# Results: maximum atomic spin moments of crystals of three elements

This page collects the maximum atomic spin moments of 13 crystals of three elements, as calculated with LDA in GPAW. The geometries used here come from an earlier relaxation with PBEsol. The mean atomic mass depends only on the formula, so it is not an outcome of the calculations.

```
crystal    structure  max. spin moment of an atom (μB)  mean atomic mass (u)
Co6NiPd         Pmm2                              1.67                  64.8
Co4Ag5Sn3       P3m1                              1.61                  94.3
NaFeO2      P4_12_12                              3.32                  27.7
Mn2Co3S2        R-3m                              3.37                  50.1
Ta3NbCo8        P3m1                              0.00                  92.3
MnAlFe2      Heusler                              2.02                  48.4
CrSiPb            C2                              1.80                  95.8
HfVO4         Pmn2_1                              1.00                  48.9
MgFeO2        P4/mmm                              2.31                  28.0
MnCoP           Pnma                              2.34                  48.3
NiPt2Ru      Heusler                              0.98                 137.5
Cr2NiS4       spinel                              2.21                  41.6
SrMnSi        P4/nmm                              1.87                  56.9
```

A larger maximum atomic spin moment tends to go with a lower mean atomic mass, although not in every case. One exception is Mn2Co3S2 against Cr2NiS4: Mn2Co3S2 has the larger maximum atomic spin moment (3.37 μB against 2.21 μB), yet its mean atomic mass is higher, at 50.1 u compared with 41.6 u. The 3 crystals that contain iron have a mean maximum atomic spin moment of 2.55 μB, compared with 1.69 μB for the rest.